**Elastic constant C12, Poisson's ratio and elastic constant C13 of crystals of space group R3**

The following table gives the elastic constant C12, Poisson's ratio and elastic constant C13 of 15 crystals of space group R3. The values are results of PET-OMAD-S calculations carried out in UPET 0.3.1.

```
crystal     C12 (GPa)  Poisson's ratio  C13 (GPa)
Zr3TeSe3S2      19.72             0.19          6
Sn3TeSe3S2      29.12             0.24         12
Ga7Sb3As4       32.74             0.24         26
Li7TaO6         52.95             0.23         62
Na2TiWO6        81.48             0.32         63
Li2NbVO6        56.66             0.29         64
Li2TiMoO6       52.81             0.28         64
Li2TiWO6        56.76             0.25         69
Na2HfMoO6       75.00             0.28         79
TaSi5C6        130.13             0.24        105
Ta3MoS6         93.34             0.27        117
Ru4Si3Sn       143.64             0.30        124
Ru4Si3C        160.57             0.32        132
Co3PdSi4       150.06             0.32        151
Al3Ga3WO12     134.73             0.30        164
```

A mean Poisson's ratio of 0.23 is found for the 3 crystals that contain sulfur, and of 0.28 for the rest. The elastic constant C12 and the Poisson's ratio broadly go together: crystals whose elastic constant C12 is higher mostly have a higher Poisson's ratio. The tendency fails for TaSi5C6 relative to Li2NbVO6: the elastic constant C12 is higher for TaSi5C6 (130.13 GPa, as against 56.66 GPa), whereas the Poisson's ratio is lower (0.24, as against 0.29).